### Table of formation energy and mean nearest-neighbour distance for crystals that contain arsenic

I ran PBE calculations in VASP 6.6.1 for 7 crystals that contain arsenic, and the table gives the formation energy and mean nearest-neighbour distance that came out of them.

```
crystal	structure	formation energy (eV/atom)	mean nearest-neighbour distance (Å)
Al3AsN2	P3m1	-0.711	1.997
Ga2AsP	P3m1	-0.364	2.414
Al2Ga3Sb2As2P	Cm	-0.291	2.494
TaAsP	Pmmn	-0.355	2.673
Au8SbAs3	Amm2	0.132	2.700
In4Sb3As	P-43m	-0.140	2.778
Cd2AgAuAs2	R3m	0.039	2.787
```

A larger mean nearest-neighbour distance usually goes with a higher formation energy here. Compare TaAsP with Al2Ga3Sb2As2P. Although TaAsP has the larger mean nearest-neighbour distance, 2.673 Å against 2.494 Å, its formation energy of −0.355 eV/atom is lower than that of Al2Ga3Sb2As2P, −0.291 eV/atom. Compare TaAsP with Au8SbAs3. With 2.673 Å and 2.700 Å, the two are almost alike in mean nearest-neighbour distance, yet the formation energy is −0.355 eV/atom for TaAsP and 0.132 eV/atom for Au8SbAs3.